The table below collects the maximum gap near the Fermi level and maximum atomic spin moment of 8 point defects in crystals that contain oxygen, all of them calculated with PBE in Quantum ESPRESSO. All structures had first been relaxed with PBEsol, and the present calculations were carried out on these relaxed structures.

```
crystal  crystal structure                              defect  max. gap near the Fermi level (eV)  max. spin moment of an atom (μB)
HfO2              P4_2/nmc          Ta-doped, cell of 24 atoms                               3.968                             0.369
ZrO2              P4_2/nmc          Nb-doped, cell of 24 atoms                               3.418                             0.442
CaSO4                 Cmcm                               25% Y                               6.037                             0.329
Si3GeO8                P-4          Al-doped, cell of 24 atoms                               4.892                             0.135
CsReO4            I4_1/amd           W-doped, cell of 24 atoms                               4.065                             0.201
LiNbO3                 R3c        Nb vacancy, cell of 39 atoms                               2.019                             0.822
NaNbO3                 R-3        Nb vacancy, cell of 39 atoms                               2.842                             0.806
MoPO5                 P4/n  P-on-Mo antisite, cell of 28 atoms                               1.961                             0.381
```

The maximum atomic spin moment broadly moves against the maximum gap near the Fermi level, so that crystals whose maximum gap near the Fermi level is larger tend to have a maximum atomic spin moment that is smaller. Compare the Nb vacancy in NaNbO3 and the P-on-Mo antisite in MoPO5. Although the maximum gap near the Fermi level of the Nb vacancy in NaNbO3 is larger (2.842 eV against 1.961 eV), its maximum atomic spin moment (0.806 μB) is larger than the 0.381 μB of the P-on-Mo antisite in MoPO5.